## Crystals of three elements: Poisson's ratio, transverse speed of sound and formation energy

The Poisson's ratio, transverse speed of sound and formation energy of 11 crystals of three elements are given in the table below. None of these values is measured: each was calculated with MACE-MPA-0 in MACE.

| crystal | structure | Poisson's ratio | transverse speed of sound (km/s) | formation energy (eV/atom) |
|---|---|---|---|---|
| GaIn4N5 | R-3m | 0.2876 | 3.3 | 0.222 |
| Co5AgPd | P2_1/m | 0.3021 | 2.8 | 0.186 |
| FeNi2Pt2 | R-3m | 0.3627 | 2.2 | -0.049 |
| Al3CoAg | P3m1 | 0.2769 | 3.5 | -0.258 |
| Al6Cu5Rh | Pmmm | 0.3735 | 2.5 | -0.340 |
| LaNi4Pd | Cmmm | 0.3007 | 2.5 | -0.359 |
| CeNi4Ge | Cmmm | 0.3254 | 2.6 | -0.491 |
| PdPt5Sn8 | P2/m | 0.3713 | 1.6 | -0.513 |
| SrCd2Sb2 | P-3m1 | 0.3339 | 1.6 | -0.521 |
| TaVC | P3m1 | 0.3175 | 3.1 | -0.564 |
| BaSr2O3 | Cmcm | 0.2813 | 2.6 | -2.699 |

Al6Cu5Rh comes out with the highest Poisson's ratio in the table, 0.3735, whilst Al3CoAg has the lowest Poisson's ratio, 0.2769. In most cases a higher transverse speed of sound goes with a lower Poisson's ratio. One exception concerns Al6Cu5Rh and SrCd2Sb2. The transverse speed of sound is higher for Al6Cu5Rh (2.5 km/s) than for SrCd2Sb2 (1.6 km/s), while the Poisson's ratio of Al6Cu5Rh, at 0.3735, is higher than that of SrCd2Sb2, at 0.3339.